We calculated the distance to the site's neighbours, change in volume per atom and substitution energy of 7 titanium-doped crystals with PBE+D3(BJ). The runs were done in the unnamed code. The table shows the results.

| crystal | crystal structure | defect | mean distance to neighbours (Å) | change in volume (%) | substitution energy (eV) |
|---|---|---|---|---|---|
| Bi3SbTe3Se3 | Cm | Ti-doped, cell of 30 atoms | 2.747 | -1.757 | -0.9 |
| ZrHf2Te3Se3 | P3m1 | Ti-doped, cell of 36 atoms | 2.697 | -1.176 | 0.6 |
| Al3Tl3TeSe5 | Cm | Ti-doped, cell of 36 atoms | 2.600 | -0.674 | 0.7 |
| LuNbSe4 | P-6m2 | Ti-doped, −1% biaxial strain in the (0001) plane, cell of 24 atoms | 2.596 | -0.202 | -0.3 |
| NbSbS4 | P-6m2 | Ti-doped, cell of 24 atoms | 2.478 | 0.309 | -0.1 |
| HfS2 | CdI2 type | Ti-doped, cell of 27 atoms | 2.451 | -1.752 | 1.0 |
| HfNbSnS6 | P3m1 | Ti-doped, cell of 36 atoms | 2.445 | -1.379 | 0.8 |

The change in volume per atom is largest for Ti-doped NbSbS4 (0.309 %) and smallest for Ti-doped Bi3SbTe3Se3 (-1.757 %). In this table, the substitution energy does not follow the change in volume per atom in any clear way. Split the table into the 3 crystals that contain niobium and the rest. The mean change in volume per atom is -0.424 % for the first group and -1.340 % for the second.

The defects are neutral. Their energies are for atoms exchanged with the pure elements.